Calculations with PET-MAD-S 1.6 in UPET were performed for 8 zirconium vacancies, and the resulting defect formation energy, maximum shift of a host atom and outward shift of the neighbours are collected in the table below.

```
crystal    crystal structure                                      defect  defect formation energy (eV)  max. shift of a host atom (Å)  mean outward shift of neighbours (Å)
Zr2HfTiN4               Pmm2  Zr vacancy (site 1 of 2), cell of 31 atoms                         4.812                          0.092                                  0.08
ZrNbCN                  P3m1                Zr vacancy, cell of 35 atoms                         4.802                          0.107                                  0.08
Zr3TaC4                 R-3m  Zr vacancy (site 2 of 2), cell of 31 atoms                         8.970                          0.079                                  0.07
Zr2TaC3                P-3m1                Zr vacancy, cell of 23 atoms                         7.847                          0.099                                  0.06
ZrNbC2                  R-3m                Zr vacancy, cell of 27 atoms                         6.622                          0.099                                  0.05
Zr6AlSn                 Pm-3                Zr vacancy, cell of 31 atoms                         2.149                          0.303                                 −0.01
Zr5Bi3As            P6_3/mcm  Zr vacancy (8-fold site), cell of 35 atoms                         0.934                          0.101                                 −0.07
Zr2TaGe2              P4/mbm                Zr vacancy, cell of 39 atoms                         3.438                          0.269                                 −0.13
```

For most entries, a larger maximum shift of a host atom is accompanied by a lower defect formation energy. The Zr vacancy in Zr2TaGe2 and the Zr vacancy in Zr5Bi3As run against this tendency. Although the Zr vacancy in Zr2TaGe2 has the larger maximum shift of a host atom (0.269 Å, compared with 0.101 Å for the Zr vacancy in Zr5Bi3As), its defect formation energy of 3.438 eV is higher than the 0.934 eV of the Zr vacancy in Zr5Bi3As.

Only neutral defects were considered, and the pure elements were taken as the source and sink of the exchanged atoms.